Crystals of three elements: minimum direct gaps

The minimum direct gaps in the following table were computed in Quantum ESPRESSO with RPBE, for 10 crystals of three elements. The crystal structures were relaxed beforehand with a different method, PBEsol. The mean atomic mass in the table is not a result of the calculations. It follows directly from the formula.

| crystal | mean atomic mass (u) | minimum direct gap (eV) |
|---|---|---|
| TaCu3Se4 (P-43m) | 86 | 2.04 |
| Mg2Hg3S5 (Imm2) | 81 | 0.92 |
| NbCu3Se4 (P-43m) | 75 | 1.83 |
| LiBiS2 (R-3m) | 70 | 1.48 |
| MoBi2O6 (Cmce) | 68 | 0.45 |
| YTaO4 (P2/c) | 56 | 4.54 |
| Zn4CdS5 (R3m) | 53 | 1.82 |
| GaInN2 (R3m) | 53 | 0.31 |
| Mg2Zn3O5 (Imm2) | 32 | 1.62 |
| MgZnO2 (R3m) | 30 | 1.87 |

The minimum direct gap ranges from 0.31 eV for GaInN2 to 4.54 eV for YTaO4. I don't see a clear connection between the minimum direct gap and the mean atomic mass in these results.